Comparison of point defects in crystals that contain germanium by distance to the site's neighbours and density of states near the Fermi level

We calculate distance to the site's neighbours and density of states near the Fermi level for 12 point defects in crystals that contain germanium with r2SCAN, using VASP 6.6.1, and list them below.

| crystal | crystal structure | defect | mean distance to neighbours (Å) | DOS within 0.4 eV of the Fermi level (states/eV per atom) |
|---|---|---|---|---|
| Mo5Ge3 | I4/mcm | 16.7% As | 2.64 | 0.666 |
| Y4Ge3 | I-43d | 16.7% As | 3.07 | 0.601 |
| Hf2Ge | I4/mcm | In-doped, cell of 24 atoms | 2.85 | 0.450 |
| Ca2Pd3Ge | R-3m | 12.5% Zr | 3.16 | 0.448 |
| HfTiGe2 | Amm2 | 25% Zr | 3.00 | 0.435 |
| Ru2SiGe | P4/mmm | 25% As | 2.58 | 0.227 |
| Si3Ge2C | Imm2 | 16.7% Ga, +1.6% biaxial strain in the (001) plane | 2.25 | 0.189 |
| Si7Ge3Sn2 | P3m1 | 14.3% P | 2.42 | 0.158 |
| Si2GeC | P3m1 | N-doped, cell of 32 atoms | 2.09 | 0.148 |
| Si3GeSnC3 | P3m1 | Al-doped, cell of 32 atoms | 2.32 | 0.136 |
| LiAlGe | half-Heusler | Sb-doped, cell of 48 atoms | 2.75 | 0.091 |
| Si4GeC3 | P-43m | 8.33% N | 1.98 | 0.048 |

The density of states near the Fermi level is highest for Mo5Ge3 with 16.7% As, at 0.666 states/eV per atom, and lowest for Si4GeC3 with 8.33% N, at 0.048 states/eV per atom. Crystals with a higher density of states near the Fermi level tend to have a larger distance to the site's neighbours as well. Not every pair follows the rule. The density of states near the Fermi level of Si3Ge2C with 16.7% Ga is higher than that of Sb-doped LiAlGe, 0.189 states/eV per atom against 0.091 states/eV per atom, yet its distance to the site's neighbours, 2.25 Å, is smaller than that of Sb-doped LiAlGe, 2.75 Å. A further exception involves Mo5Ge3 with 16.7% As and Ca2Pd3Ge with 12.5% Zr. Of the two, Mo5Ge3 with 16.7% As has the higher density of states near the Fermi level (0.666 states/eV per atom versus 0.448 states/eV per atom) and yet the smaller distance to the site's neighbours (2.64 Å versus 3.16 Å). The mean density of states near the Fermi level is 0.151 states/eV per atom for the 6 crystals that contain silicon and 0.449 states/eV per atom for all others.